### Results for crystals that contain selenium: mean nearest-neighbour distance, effective hole mass, formation energy and band gap

The following table holds mean nearest-neighbour distance, effective hole mass, formation energy and band gap of 6 crystals that contain selenium, as computed with PBEsol in GPAW.

```
crystal,mean nearest-neighbour distance (Å),hole mass (mₑ),formation energy (eV/atom),band gap (eV)
NaLiY2Se4 (C2/m),2.8452,0.42,-1.72,1.6
GeSeS (C2),2.2945,0.51,-0.28,1.6
ZnCd4SeS4 (Cm),2.4537,0.27,-0.65,0.9
CaMgInAgSe4 (I-4),2.6079,0.57,-0.90,1.2
MgSeO4 (Cmcm),1.7188,2.03,-1.46,3.0
LiPSe2 (Cc),2.3802,0.35,-0.53,0.5
```

The effective hole mass and the band gap tend to rise together here: a larger effective hole mass usually comes with a larger band gap. CaMgInAgSe4 and NaLiY2Se4 do not fit the tendency. With the larger effective hole mass (0.57 mₑ against 0.42 mₑ), CaMgInAgSe4 still has the smaller band gap (1.2 eV against 1.6 eV). The band gaps here come from PBEsol, which usually gives smaller gaps than measurement. Calculations of this kind leave open whether every crystal here can be made. Some of them exist only on paper.